For 16 point defects in crystals that contain oxygen, the defect formation energy, maximum gap near the Fermi level and maximum shift of a host atom were calculated with PBEsol using the unnamed code, and the results are collected below.

| crystal | crystal structure | defect | defect formation energy (eV) | max. gap near the Fermi level (eV) | max. shift of a host atom (Å) |
|---|---|---|---|---|---|
| Mg3Zn2O5 | I4/mmm | Zn-on-Mg antisite (site 2 of 2), cell of 50 atoms | 2.760 | 2.082 | 0.0 |
| MgZnCdO3 | P3m1 | Mg-on-Zn antisite (site 2 of 2), cell of 36 atoms | −2.401 | 0.427 | 0.0 |
| TaAlO4 | Pbcn | O vacancy (next to 1 Al and 2 Ta), cell of 47 atoms | 6.580 | 2.230 | 0.1 |
| AlGaO3 | R32 | O vacancy (site 2 of 2), cell of 39 atoms | 6.237 | 2.451 | 0.1 |
| GaIn3O6 | R3 | In vacancy (site 1 of 3), cell of 39 atoms | 8.724 | 1.379 | 0.2 |
| InGaZnO4 | R3m | O vacancy (next to 1 Ga and 3 Zn), cell of 27 atoms | 4.331 | 0.626 | 0.2 |
| YScSi2O7 | C2/m | O vacancy (site 5 of 5), cell of 43 atoms | 5.845 | 2.978 | 0.2 |
| KClO3 | R3m | O vacancy, cell of 44 atoms | 1.236 | 3.368 | 0.3 |
| ZrTi3O8 | Pm | Ti interstitial, cell of 25 atoms | 0.432 | 2.749 | 0.3 |
| ZrTiPb2O6 | Cm | O vacancy (next to 2 Zr), cell of 29 atoms | 5.154 | 1.692 | 0.4 |
| BaSc2Se4O12 | P-1 | Se interstitial, cell of 39 atoms | 2.173 | 2.312 | 0.6 |
| ZrTiO4 | P2/c | Ti vacancy, cell of 35 atoms | 16.196 | 2.311 | 0.6 |
| LaFeBi2O6 | R3 | O vacancy (4-fold site), cell of 29 atoms | 3.456 | 0.362 | 0.8 |
| ZnO | P4_2/mnm | O interstitial, +3% biaxial strain in the (001) plane, cell of 33 atoms | 1.168 | 0.802 | 0.8 |
| ZnSiO3 | Cm | Si-on-Zn antisite (site 2 of 2), cell of 30 atoms | −1.262 | 2.062 | 1.1 |
| NbVO5 | Cm | O vacancy (next to 1 Nb and 2 V), cell of 27 atoms | 2.478 | 1.552 | 2.5 |

The values of maximum shift of a host atom scatter without a clear dependence on maximum gap near the Fermi level.

The defects are neutral, and their energies refer to atoms exchanged with the pure elements.